Point defects in crystals that contain iron: calculated maximum atomic spin moment and density of states near the Fermi level

The table below lists the maximum atomic spin moment and density of states near the Fermi level of 12 point defects in crystals that contain iron, all calculated with LDA in SIESTA 5.4.2. Structural relaxation had been carried out earlier with PBEsol, and the relaxed structures were used as given.

| crystal | crystal structure | defect | max. spin moment of an atom (μB) | DOS within 0.4 eV of the Fermi level (states/eV per atom) |
|---|---|---|---|---|
| FeNiB2 | I-4m2 | 25% Cu | 0.5 | 0.55 |
| Fe5Co4Ni | Cmmm | 20% Mn | 3.0 | 0.95 |
| Fe3Co2Ni3 | P-4m2 | 16.7% Zn | 2.6 | 1.01 |
| FeNi6Pt | P4/mmm | 16.7% Au | 2.8 | 1.14 |
| KFeF3 | I4/mcm | O interstitial, cell of 31 atoms | 3.9 | 0.56 |
| FeNi5Pt2 | P4/mmm | 10% Pd | 2.8 | 1.29 |
| FeCoB2 | Pmn2_1 | 25% Al | 0.4 | 0.54 |
| Li2FeNiO4 | I-4m2 | Ni vacancy, cell of 31 atoms | 2.6 | 0.41 |
| FeCo2B | Pnma | 25% Mn | 2.5 | 1.03 |
| YScFe4 | F-43m | Fe vacancy, cell of 23 atoms | 1.6 | 1.07 |
| Fe3Ni2 | P4/mmm | 16.7% Co | 2.4 | 1.04 |
| In2FeS4 | spinel | Cl-doped, cell of 28 atoms | 3.1 | 0.42 |

FeNi5Pt2 with 10% Pd gave the highest density of states near the Fermi level of all the crystals listed (1.29 states/eV per atom), and the Ni vacancy in Li2FeNiO4 gave the lowest density of states near the Fermi level (0.41 states/eV per atom). No clear connection between the maximum atomic spin moment and the density of states near the Fermi level was found in this set.